### Calculated maximum gap near the Fermi level and defect formation energy of point defects in crystals that contain selenium

Calculated values of the maximum gap near the Fermi level and defect formation energy are given below for 11 point defects in crystals that contain selenium. They were obtained with r2SCAN, using VASP 6.6.1.

| crystal | crystal structure | defect | max. gap near the Fermi level (eV) | defect formation energy (eV) |
|---|---|---|---|---|
| Zn2HgSeS2 | P3m1 | Se vacancy (next to 1 Hg and 3 Zn), cell of 35 atoms | 0.5 | 2.255 |
| GaCuHg2Se4 | I-42m | Se vacancy, cell of 31 atoms | 0.5 | 1.986 |
| InAgGeSe4 | I-4 | In vacancy, cell of 34 atoms | 0.6 | 3.688 |
| InSbSe3 | – | Se vacancy (next to 3 Sb), sheet, cell of 34 atoms | 0.7 | 1.593 |
| Mg2SeS | R3m | H interstitial, cell of 33 atoms | 1.4 | 2.113 |
| Cd4Hg2SeS5 | P3m1 | Ne interstitial, cell of 37 atoms | 0.3 | 0.600 |
| Tl3AsSe3 | R3m | Tl vacancy, cell of 27 atoms | 1.2 | 1.556 |
| Cd6Se5S | R3 | S-on-Se antisite (site 2 of 3), cell of 24 atoms | 1.1 | -0.058 |
| Bi2SeO2 | I4/mmm | H interstitial, cell of 26 atoms | 1.0 | 1.395 |
| ScSbTe2Se | – | Te-on-Sb antisite, sheet, cell of 35 atoms | 0.5 | 1.290 |
| Cd4Hg2Se5S | Cm | S interstitial, cell of 37 atoms | 0.6 | 1.339 |

The defect formation energy and the maximum gap near the Fermi level do not appear to be related in any clear way for the crystals listed here.

Only neutral defects are considered, and the atoms added or removed are exchanged with the pure elements.